Calculated density of states near the Fermi level and work function of films that contain vanadium

This table contains 13 films that contain vanadium. Their density of states near the Fermi level and work function were computed with LDA in SIESTA. Prior to these calculations, the structures were relaxed with PBEsol.

```
crystal	crystal structure	film	DOS within 0.2 eV of the Fermi level (states/eV per atom)	work function (eV)
TiVS2(010)	Pmc2_1	11.6 Å	0.6	2.401
Li2VMoO4(010)	C2/m	4.1 Å	0.3	3.237
ZrVP(001)	Pnma	7.8 Å	0.8	3.595
ScVSi2(010)	Pmc2_1	5.0 Å	1.3	3.617
TaVC2(110)	P4/mmm	8.6 Å	0.5	4.017
V2Ga4Pb(100)	–	9 Å, Pb at the surface	0.5	4.037
V2Ga4In(100)	–	9 Å, In at the surface	0.7	4.071
TiVC2(110)	P4/mmm	6.3 Å	0.3	4.113
ScVSn2(100)	Pmn2_1	4.2 Å	1.0	4.251
TaNb3V2C6(100)	C2/m	9.2 Å	0.5	4.292
VSi2(0001)	P6_222	4.2 Å	0.8	4.346
VNi2(110)	Immm	8.1 Å	1.2	4.947
NbVO4(100)	P-42_1m	9.4 Å	0.5	5.477
```

The work function and the density of states near the Fermi level vary largely independently of each other in the table. For the 3 crystals that contain carbon, the mean density of states near the Fermi level amounts to 0.4 states/eV per atom. For all others it is 0.8 states/eV per atom.